# Table of surface energy and mean nearest-neighbour distance for films with (10-10) faces that contain tungsten

For 8 films with (10-10) faces that contain tungsten I calculated the surface energy and mean nearest-neighbour distance with PET-OMat-S, running the calculations in UPET. The results are in the table that follows.

```
crystal        crystal structure    film  surface energy (J/m²)  mean nearest-neighbour distance (Å)
WN(10-10)               wurtzite   7.5 Å                  1.198                                 1.99
TiWN2(10-10)               P-3m1   7.3 Å                  1.649                                 2.10
TaW2N3(10-10)              P-62m   8.6 Å                  1.824                                 2.13
Al5W(10-10)               P6_322   8.4 Å                  1.992                                 2.68
Cu5W(10-10)               P6_322   7.8 Å                  2.075                                 2.49
WMoC2(10-10)               P-3m1   7.6 Å                  2.220                                 2.13
NbW2(10-10)                P-3m1   3.9 Å                  3.161                                 2.52
TaW6(10-10)                  R-3  10.3 Å                  3.305                                 2.67
```

I find the highest surface energy for TaW6(10-10), 3.305 J/m², and the lowest for WN(10-10), 1.198 J/m². As a tendency, the mean nearest-neighbour distance and the surface energy rise together in this table. The tendency does not hold for Al5W(10-10) and WMoC2(10-10). The mean nearest-neighbour distance of Al5W(10-10) is 2.68 Å and that of WMoC2(10-10) is 2.13 Å, but the surface energy of Al5W(10-10), 1.992 J/m², is lower than the 2.220 J/m² of WMoC2(10-10). Of the crystals in the table, 3 contain nitrogen. Their mean surface energy is 1.557 J/m², while the others average 2.551 J/m². Compare Al5W(10-10) with TaW6(10-10). With 2.68 Å and 2.67 Å, the two are almost alike in mean nearest-neighbour distance, yet the surface energy is 1.992 J/m² for Al5W(10-10) and 3.305 J/m² for TaW6(10-10).